Electron affinity, ionisation energy and band gap across a set of films with (100) faces

I ran PBE calculations in SIESTA 5.4.2 for 8 films with (100) faces, and the table gives the resulting electron affinity, ionisation energy and band gap. I used structures that had been relaxed beforehand with LDA.

```
crystal	crystal structure	film	electron affinity (eV)	ionisation energy (eV)	band gap (eV)
Mg3Zn2O5(100)	C2/m	17.1 Å	3.64	3.80	0.16
Ti2Ni2SiGe(100)	Pmn2_1	3.6 Å	4.06	4.23	0.17
Sc2InN3(100)	C2/m	9.5 Å	3.71	3.88	0.18
K2NiAs2(100)	Cmcm	6.4 Å	0.73	1.24	0.51
CsPbBr3(100)	I4/mcm	15.9 Å	3.31	5.42	2.11
LiAgS(100)	Cmcm	4.5 Å	3.00	5.41	2.42
ZrTiO4(100)	P2_1	14.5 Å	4.50	7.00	2.50
HfTiO4(100)	P-42_1m	9.3 Å	4.27	7.32	3.04
```

There was a general tendency for a higher ionisation energy to go with a larger band gap. One exception was Ti2Ni2SiGe(100): its ionisation energy was higher than that of K2NiAs2(100) (4.23 eV against 1.24 eV), yet its band gap was smaller (0.17 eV against 0.51 eV). The band gap ranged from 0.16 eV for Mg3Zn2O5(100) up to 3.04 eV for HfTiO4(100).